For each of 9 crystals that contain nitrogen, the following table gives the mean nearest-neighbour distance and formation energy as calculated with HSE06 in VASP 6.6.1.

| crystal | mean nearest-neighbour distance (Å) | formation energy (eV/atom) |
|---|---|---|
| CdHg2C3N6 (C2/m) | 1.52 | 0.37 |
| SiC3N4 (Pm) | 1.48 | 0.23 |
| ZnPCN (Fdd2) | 1.53 | 0.19 |
| Na4PC4N3 (Fmm2) | 1.70 | 0.03 |
| Zn4PC4N7 (P1) | 1.44 | −0.03 |
| HfZnN2 (R-3m) | 2.21 | −1.05 |
| Ca2MgAsN (P4/mmm) | 2.43 | −1.05 |
| CaHfN2 (R-3m) | 2.29 | −1.72 |
| CaTaNO2 (P4mm) | 2.02 | −2.44 |

- Of all entries, CaTaNO2 has the lowest formation energy at −2.44 eV/atom, whereas CdHg2C3N6 reaches 0.37 eV/atom, the highest formation energy listed.
- Moving to entries with a larger mean nearest-neighbour distance, one usually finds that the formation energy is lower.
- One deviation concerns Ca2MgAsN and CaTaNO2, where the mean nearest-neighbour distance is larger for Ca2MgAsN (2.43 Å, compared with 2.02 Å for CaTaNO2) but the formation energy of Ca2MgAsN (−1.05 eV/atom) is higher than that of CaTaNO2 (−2.44 eV/atom).

These calculations do not establish that all of the crystals can be made, and some of them exist only on paper.